Maximum atomic spin moment and density of states near the Fermi level for a set of point defects in crystals that contain manganese

All the values in the table below come from calculations, not measurements: LDA in SIESTA 5.4.2 was used to work out the maximum atomic spin moment and density of states near the Fermi level of 10 point defects in crystals that contain manganese. The crystal structures used here had already been relaxed with PBEsol, which is a different method.

```
crystal    crystal structure                                      defect  max. spin moment of an atom (μB)  DOS within 0.4 eV of the Fermi level (states/eV per atom)
MnAlGe                P4/nmm                                      25% Co                               1.4                                                       0.58
MnB2                  P6/mmm                  Cr-doped, cell of 24 atoms                               2.0                                                       0.34
Mn3Fe3Co2              P-4m2                                    16.7% Ni                               2.5                                                       1.29
MnO2                  rutile                 O vacancy, cell of 23 atoms                               2.8                                                       0.42
MnCo2Sn              Heusler                                    12.5% Ga                               3.2                                                       0.54
LiMnAs                P4/nmm         As-on-Mn antisite, cell of 24 atoms                               3.3                                                       0.34
MnIn2FeO6              P-6m2  O vacancy (next to 3 Fe), cell of 29 atoms                               3.4                                                       0.35
MnNi2Sb              Heusler                  Pd-doped, cell of 32 atoms                               3.4                                                       0.59
MnCuO2                  C2/m                  Mg-doped, cell of 36 atoms                               3.6                                                       0.39
Mn3Te2Se               P-3m1         Te-on-Se antisite, cell of 24 atoms                               4.0                                                       0.82
```

Compare MnAlGe with 25% Co with Pd-doped MnNi2Sb. Their density of states near the Fermi level is almost identical, at 0.58 states/eV per atom and 0.59 states/eV per atom, yet the maximum atomic spin moment is 1.4 μB for MnAlGe with 25% Co and 3.4 μB for Pd-doped MnNi2Sb. Sorting the table by density of states near the Fermi level does not put the maximum atomic spin moment into any recognisable order.